**Density and volume per atom of crystals that contain indium**

Here are the calculated density and volume per atom of 14 crystals that contain indium. Method: PBEsol, run in GPAW 26.7.0. Mean atomic masses come from the formulas, not from the calculations.

| crystal | density (g/cm³) | volume per atom (Å³) | mean atomic mass (u) |
|---|---|---|---|
| InSn (R-3m) | 7.50 | 25.9 | 116.8 |
| InGeBiTe4 (I-4m2) | 7.01 | 30.7 | 129.5 |
| InGe (CsCl type) | 7.19 | 21.7 | 93.7 |
| InBSbP (P3m1) | 5.41 | 21.4 | 69.6 |
| In2Au3Sn (C2/m) | 12.50 | 20.8 | 156.5 |
| YInAg2H8 (I-4) | 5.69 | 10.4 | 35.6 |
| InSe (Pnnm) | 6.35 | 25.3 | 96.9 |
| InBN2 (R3m) | 6.15 | 10.4 | 38.4 |
| In2BiTe3 (P-3m1) | 7.40 | 30.7 | 136.9 |
| In2CdS4 (I-42m) | 4.49 | 24.8 | 67.2 |
| GaIn3Sb2As2 (Pmm2) | 5.64 | 29.7 | 100.9 |
| AlGaInAs3 (Imm2) | 4.91 | 24.6 | 72.7 |
| In2SbN (R3m) | 6.49 | 23.4 | 91.4 |
| GaInHgSe4 (Aem2) | 6.27 | 26.5 | 100.1 |

The highest density is found for In2Au3Sn (12.50 g/cm³), the lowest density for In2CdS4 (4.49 g/cm³). A higher mean atomic mass tends to go with a higher density. Compare GaIn3Sb2As2 and In2SbN. GaIn3Sb2As2 has a higher mean atomic mass (100.9 u, against 91.4 u for In2SbN), but a lower density (5.64 g/cm³, against 6.49 g/cm³). The volume per atom of GaIn3Sb2As2 is 29.7 Å³, and that of In2SbN is 23.4 Å³. This is why GaIn3Sb2As2 is less dense despite its heavier atoms. Density is mean atomic mass divided by volume per atom. AlGaInAs3 and YInAg2H8 are also an exception. AlGaInAs3 has the higher mean atomic mass (72.7 u against 35.6 u), but its density is lower: 4.91 g/cm³ against 5.69 g/cm³. Although its atoms are heavier, AlGaInAs3 is less dense than YInAg2H8. Its volume per atom is 24.6 Å³, against 10.4 Å³ for YInAg2H8. Since density is mass per atom over volume per atom, this explains it. These results say nothing about whether all the crystals can be made. Some exist only in calculations.